Table 1 lists the surface energy and mean nearest-neighbour distance of 10 films that contain titanium. I calculated all values with MACE-MPA-0 in MACE.

| crystal | crystal structure | film | surface energy (J/m²) | mean nearest-neighbour distance (Å) |
|---|---|---|---|---|
| ZrTi2NbN4(11-20) | R3m | 4.6 Å | 2.443 | 2.0844 |
| Ti3NbCN3(11-20) | R3m | 6.0 Å | 2.518 | 2.0171 |
| CeTiS2(11-20) | R-3m | 5.6 Å | 0.728 | 2.5055 |
| TiSi2(001) | Cmcm | 7.1 Å | 1.894 | 2.4567 |
| HfTiSi3Ge(100) | C2 | 8.6 Å | 1.542 | 2.5755 |
| TiV2C2(11-20) | R-3m | 8.8 Å | 2.899 | 2.0067 |
| Ti2CoNiSi2(100) | Pmn2_1 | 5.5 Å | 2.503 | 2.3462 |
| Ti3Al2Mo(10-10) | P-3m1 | 11.6 Å | 1.978 | 2.6720 |
| TiNbSi2(100) | Immm | 5.4 Å | 1.995 | 2.6315 |
| TiPt(001) | Pmma | 4.8 Å | 1.548 | 2.6737 |

As a rule, though not without exception, a crystal with a larger mean nearest-neighbour distance has a lower surface energy here. I find a departure from this tendency in Ti3Al2Mo(10-10) and CeTiS2(11-20). The mean nearest-neighbour distance is 2.6720 Å for Ti3Al2Mo(10-10) and 2.5055 Å for CeTiS2(11-20), so it is larger for Ti3Al2Mo(10-10), yet the surface energy of Ti3Al2Mo(10-10), 1.978 J/m², is higher than the 0.728 J/m² of CeTiS2(11-20). The mean nearest-neighbour distance ranges from 2.0067 Å for TiV2C2(11-20) to 2.6737 Å for TiPt(001).